Calculations with PET-OMat-S in UPET 0.3.1 give the surface energy and mean nearest-neighbour distance of 9 films that contain silicon, collected in the table below.

```
crystal        crystal structure    film  surface energy (J/m²)  mean nearest-neighbour distance (Å)
WSiGe(001)                  Cmcm   6.9 Å                  1.696                                2.582
Co2PtSi6(001)               Immm  11.4 Å                  1.633                                2.315
VReSi4(100)                 C2/m   3.9 Å                  2.222                                2.526
Mg2Si(110)          antifluorite  11.2 Å                  0.792                                2.724
LaMn2Si2(101)             I4/mmm   3.7 Å                  1.696                                2.494
PdPtSiGe(100)             Pmn2_1   3.6 Å                  0.873                                2.437
NiPtSiGe(010)             P2_1/m   7.2 Å                  1.288                                2.325
VWSi4(010)                  Cmmm   3.9 Å                  2.184                                2.506
TiNbSi4(010)                Amm2   7.1 Å                  1.873                                2.486
```

Knowing the surface energy of a crystal here says little about its mean nearest-neighbour distance. Looking at surface energy alone, VReSi4(100) leads with 2.222 J/m², and Mg2Si(110) trails with 0.792 J/m². On average, the surface energy comes to 1.265 J/m² for the 3 crystals that contain platinum, and to 1.744 J/m² for the rest.